# Computed Fermi velocity and density of states near the Fermi level of crystals of space group I4/mmm

The table covers 12 crystals of space group I4/mmm. Their Fermi velocity and density of states near the Fermi level were not measured but calculated, using r2SCAN as implemented in GPAW.

| crystal | mean Fermi velocity (×10⁵ m/s) | DOS within 0.2 eV of the Fermi level (states/eV per atom) |
|---|---|---|
| Rh2IrSn | 2.3 | 1.144 |
| ZrAu2 | 2.5 | 0.548 |
| HfAu2 | 3.2 | 0.495 |
| TaNiSi2 | 3.3 | 0.693 |
| GaRu3 | 3.7 | 1.113 |
| Hf2Cu | 3.9 | 0.470 |
| HfPt2 | 4.5 | 0.498 |
| NbPd3 | 4.7 | 0.457 |
| MnSi2 | 4.9 | 0.205 |
| Nb2W | 5.3 | 0.959 |
| NiCu3 | 5.8 | 0.437 |
| TaGe2 | 8.4 | 0.261 |

In most pairs of crystals, the one with the higher Fermi velocity had the lower density of states near the Fermi level. Nb2W and HfAu2 did not fit this. The Fermi velocity of Nb2W was higher (5.3 ×10⁵ m/s against 3.2 ×10⁵ m/s), but its density of states near the Fermi level, 0.959 states/eV per atom, was higher than the 0.495 states/eV per atom of HfAu2. Another exception was found for GaRu3, which had a higher Fermi velocity than ZrAu2 (3.7 ×10⁵ m/s and 2.5 ×10⁵ m/s) but a density of states near the Fermi level that was higher (1.113 states/eV per atom and 0.548 states/eV per atom).